The table lists the formation energy and band gap of 10 crystals that contain oxygen, calculated with PBE in Quantum ESPRESSO. The mean atomic mass is not a result of the calculations but follows directly from the chemical formula.

| crystal | structure | formation energy (eV/atom) | mean atomic mass (u) | band gap (eV) |
|---|---|---|---|---|
| InCuIr4O8 | F-43m | -0.518 | 76.80 | 0.0 |
| CoRePb2O6 | I4/m | -1.207 | 75.55 | 0.0 |
| BaCaYBiO6 | F-43m | -2.293 | 57.13 | 2.1 |
| BaCo2CO | Fmmm | -0.456 | 56.64 | 0.0 |
| In4GeO8 | C2/m | -1.433 | 50.76 | 0.9 |
| Ca6SiGeO2 | Imm2 | -1.524 | 37.32 | 0.2 |
| Na2SeO | P4/mmm | -0.784 | 35.24 | 0.0 |
| Ti2GaCuO6 | R3 | -2.253 | 32.50 | 1.0 |
| Na2CrCoO4 | P-3m1 | -1.574 | 27.61 | 0.6 |
| Li8RhO6 | P6_3cm | -1.563 | 16.96 | 0.0 |

Band gap and formation energy are negatively correlated in this set: crystals whose band gap is larger mostly have a lower formation energy. In4GeO8 and Li8RhO6 run counter to this tendency. With 0.9 eV, In4GeO8 has a larger band gap than Li8RhO6 with 0.0 eV, but a higher formation energy: -1.433 eV/atom compared with -1.563 eV/atom. Band gaps calculated with PBE are usually smaller than measured ones. Calculations of this kind do not show whether all of these crystals can be made, and some of them exist only on paper.